The table lists extinction coefficient at 193 nm and band gap for 6 crystals that contain magnesium, calculated with mTASK in VASP 6.6.1. Structures: relaxed with HSE06 prior to these calculations. Mean atomic mass: from the formula, not from the calculations.

| crystal | extinction coefficient at 193 nm | mean atomic mass (u) | band gap (eV) |
|---|---|---|---|
| Mg2SiSnAs4 (I-4) | 2.110 | 61.89 | 2.2 |
| Mg2C3 (Pnnm) | 1.799 | 16.93 | 2.8 |
| Mg2InAgS4 (I-42m) | 1.123 | 49.94 | 3.5 |
| Mg4GaInAg2S8 (Amm2) | 0.888 | 47.12 | 3.7 |
| Mg2GaAgS4 (I-42m) | 0.661 | 44.31 | 3.9 |
| MgSe (zinc blende) | 0.114 | 51.64 | 5.7 |

The highest extinction coefficient at 193 nm belongs to Mg2SiSnAs4, at 2.110. The lowest belongs to MgSe, at 0.114. The sequence of crystals by extinction coefficient at 193 nm is the exact reverse of their sequence by band gap.